The table holds 11 point defects in crystals that contain silicon with their gap between filled and empty levels and maximum atomic spin moment, all calculated with DD-RSH-CAM using the unnamed code. The crystal structures had been relaxed with r2SCAN before these calculations.

| crystal | crystal structure | defect | gap between filled and empty levels (eV) | max. spin moment of an atom (μB) |
|---|---|---|---|---|
| SiO2 | C2/c | Br-doped, cell of 36 atoms | 5.2 | 0.138 |
| ZrSiO4 | I4_1/amd | Sb-doped, cell of 36 atoms | 2.1 | 0.148 |
| MgCu2SiS4 | Pmn2_1 | Sb-doped, cell of 32 atoms | 1.2 | 0.201 |
| CdSiAs2 | I-42d | Ge-doped, cell of 32 atoms | 0.4 | 0.212 |
| Y2Si2O7 | C2/m | Sr-doped, cell of 33 atoms | 1.6 | 0.371 |
| ZnSiN2 | Pna2_1 | In-doped, cell of 32 atoms | 0.9 | 0.379 |
| BeSiN2 | Pna2_1 | In-doped, cell of 32 atoms | 1.4 | 0.448 |
| SiC | R3m | 14.3% Bi | 0.6 | 0.487 |
| SrSiO3 | C2/c | Ga-doped, cell of 30 atoms | 3.7 | 0.792 |
| HfSiO4 | I4_1/amd | V-doped, cell of 48 atoms | 5.8 | 0.807 |
| Ni2SiO4 | spinel | Nb-doped, cell of 28 atoms | 1.9 | 1.838 |

Of all rows, Nb-doped Ni2SiO4 shows the largest maximum atomic spin moment, at 1.838 μB. The smallest maximum atomic spin moment belongs to Br-doped SiO2, at 0.138 μB. Sorting by the maximum atomic spin moment does not bring the gap between filled and empty levels into any recognisable order.